Exercise: minimum direct gaps across crystals of four elements

Using VASP with HSEsol, minimum direct gaps were computed for 7 crystals of four elements, and these values make up the table below. These values were computed on structures relaxed beforehand with r2SCAN. The mean atomic mass is not a calculated result: it follows directly from the formula.

\begin{tabular}{lrrr}
\hline
crystal & structure & mean atomic mass (u) & minimum direct gap (eV) \\
\hline
ZnIn2SiO6 & P-6m2 & 41.9 & 0.527 \\
Zn3HgSe2S2 & P3m1 & 77.3 & 1.671 \\
Y3Sc2Al3N8 & Cm & 34.4 & 2.386 \\
KNiPS4 & P4\_2/mnm & 36.7 & 2.924 \\
ZrTi2Pb3O9 & Pmm2 & 63.5 & 3.576 \\
ZrHf2TiO8 & Cmmm & 52.0 & 4.146 \\
Hf2TiGeO8 & Cm & 50.5 & 4.705 \\
\hline
\end{tabular}

No clear connection between mean atomic mass and minimum direct gap can be read from these values.

Not all of the crystals here need be makeable, and calculations of this kind cannot settle that. Some exist only on paper.